Listed: electron affinity and band gap of 8 films with (11-20) faces. All values were calculated with PBE in SIESTA.

```
crystal          crystal structure   film  electron affinity (eV)  band gap (eV)
K3BrCl2(11-20)               P-6m2  4.5 Å                   0.966            5.1
Mg2SeS(11-20)                 P3m1  6.2 Å                   2.821            3.1
CdS(11-20)                wurtzite  4.1 Å                   3.498            2.6
NaBeAs(11-20)             P6_3/mmc  3.8 Å                   2.279            1.7
Ga2SiTe(11-20)                P3m1  4.1 Å                   3.600            1.5
MgHg4S5(11-20)                 R3m  8.4 Å                   4.466            1.3
Al2In3P5(11-20)                R3m  6.1 Å                   4.639            0.7
SnGeSiC(11-20)                P3m1  7.5 Å                   4.264            0.2
```

The electron affinity and the band gap tend to move in opposite directions. Against the tendency, the band gap of Mg2SeS(11-20) is larger than that of NaBeAs(11-20) (3.1 eV against 1.7 eV), although Mg2SeS(11-20) has the larger electron affinity (2.821 eV against 2.279 eV).